## Crystals of space group P3m1: minimum direct gap, formation energy and volume per atom

In the following table I have gathered the minimum direct gap, formation energy and volume per atom of 10 crystals of space group P3m1, which were obtained from PBEsol calculations carried out in GPAW.

\begin{tabular}{lrrr}
\hline
crystal & minimum direct gap (eV) & formation energy (eV/atom) & volume per atom (Å³) \\
\hline
SiGe5 & 0.3 & 0.011 & 22.4 \\
NaSbTeSe & 0.3 & -0.322 & 33.5 \\
Al6SbAs5 & 0.8 & -0.360 & 23.9 \\
Cd5HgS6 & 0.6 & -0.571 & 24.8 \\
Mg3Zn3Te5Se & 1.0 & -0.612 & 29.5 \\
Sr2PH & 1.5 & -0.795 & 28.6 \\
Mg3Zn3Se5S & 1.7 & -0.940 & 23.6 \\
Si3SnO8 & 3.3 & -2.320 & 19.7 \\
TiSi3O8 & 4.4 & -2.791 & 19.0 \\
LaAlO3 & 2.6 & -2.792 & 13.1 \\
\hline
\end{tabular}

Taking only the 3 crystals that contain oxygen, the mean minimum direct gap is 3.4 eV, while for the remaining crystals it is 0.9 eV. The minimum direct gap and the formation energy appear to be inversely linked, since a larger minimum direct gap generally comes with a lower formation energy in this set. When Al6SbAs5 and Cd5HgS6 are compared, the tendency is reversed: Al6SbAs5 has the larger minimum direct gap, 0.8 eV against 0.6 eV, yet its formation energy is higher, −0.360 eV/atom against −0.571 eV/atom.